Surface energy and work function calculated for films with (110) faces

The table below lists the surface energy and work function of 8 films with (110) faces. All values were calculated with PBE in CP2K.

```
crystal,crystal structure,film,surface energy (J/m²),work function (eV)
TiNbRu2(110),Heusler,8.9 Å,2.10,4.515
ZrNbCN(110),P4/mmm,4.6 Å,1.32,2.894
ZnNiCuPt(110),Pmm2,8.7 Å,1.32,4.973
Zr2HfCN2(110),I4mm,9.2 Å,1.48,2.677
VWSi4(110),C2/m,8.9 Å,2.26,5.045
RuGe(110),CsCl type,8.6 Å,1.30,4.873
CoNiSiGe(110),Pmm2,6.8 Å,1.00,4.698
GaIr(110),CsCl type,6.5 Å,1.25,5.065
```

From these values, no clear connection between surface energy and work function can be drawn. The surface energy ranges from 1.00 J/m² for CoNiSiGe(110) to 2.26 J/m² for VWSi4(110). If ZrNbCN(110) is compared with RuGe(110), almost equal values of surface energy are found, 1.32 J/m² and 1.30 J/m². The work function is clearly different, though: 2.894 eV and 4.873 eV.